Computed mean nearest-neighbour distance, effective electron mass, minimum direct gap and density for crystals of four elements

Below are the mean nearest-neighbour distance, effective electron mass, minimum direct gap and density of 7 crystals of four elements. All values come from calculations with LDA in Quantum ESPRESSO. Volumes from LDA are usually slightly smaller than measured ones, which makes the densities slightly too high. Whether every one of these crystals can actually be made is not something these calculations can show. Some of them exist only on paper.

| crystal | structure | mean nearest-neighbour distance (Å) | electron mass (mₑ) | minimum direct gap (eV) | density (g/cm³) |
|---|---|---|---|---|---|
| La2MgHfO6 | R-3 | 2.10 | 2.024 | 4.59 | 7.646 |
| Li2MoSnO6 | R-3 | 1.92 | 1.041 | 2.79 | 5.319 |
| ZrTiGe2O6 | I4mm | 1.94 | 0.433 | 2.46 | 4.989 |
| HfTiGe2O6 | Fm-3m | 2.09 | 0.274 | 1.77 | 6.449 |
| YGa2InN4 | P-42m | 2.02 | 0.182 | 1.48 | 6.155 |
| La2Ag2Ge3O10 | I4/mmm | 1.96 | 0.227 | 0.96 | 7.319 |
| AlIn3B2N6 | P31m | 1.75 | 0.185 | 0.92 | 6.116 |

The density ranges from 4.989 g/cm³ for ZrTiGe2O6 to 7.646 g/cm³ for La2MgHfO6. In general, a larger mean nearest-neighbour distance goes with a higher density in this table. An exception is ZrTiGe2O6 against AlIn3B2N6: ZrTiGe2O6 has the larger mean nearest-neighbour distance of the two (1.94 Å against 1.75 Å), yet its density of 4.989 g/cm³ is lower than that of AlIn3B2N6 (6.116 g/cm³).